The table we put together listed the mean nearest-neighbour distance and work function of 10 films that contain oxygen, all calculated with r2SCAN+D3(BJ) in the unnamed plane-wave code.

```
crystal         crystal structure    film  mean nearest-neighbour distance (Å)  work function (eV)
Zr3O2(10-11)                 R-3c  13.8 Å                                2.201                 2.9
Li2VO2F(100)                 C2/m   8.8 Å                                1.909                 3.0
Ti2AlO5(001)                 Cmcm   9.7 Å                                1.841                 3.1
Ti6NO2(11-20)               P-31m   7.7 Å                                2.028                 3.5
Sc6In2O(111)                Fm-3m  15.4 Å                                2.421                 3.9
Sr2Cu3O5(100)                Cmmm   7.8 Å                                1.994                 4.3
CaRu2O6(11-20)              P-31m   7.8 Å                                1.901                 5.1
Rh2O3(0001)                  R-3c   4.7 Å                                1.937                 5.2
IrO2(110)                  rutile  12.6 Å                                1.948                 6.0
AuO(110)                   P2_1/c  10.9 Å                                2.008                 6.4
```

For work function, the range ran from 2.9 eV for Zr3O2(10-11) up to 6.4 eV for AuO(110). Here mean nearest-neighbour distance did not follow work function in either direction in any clear way.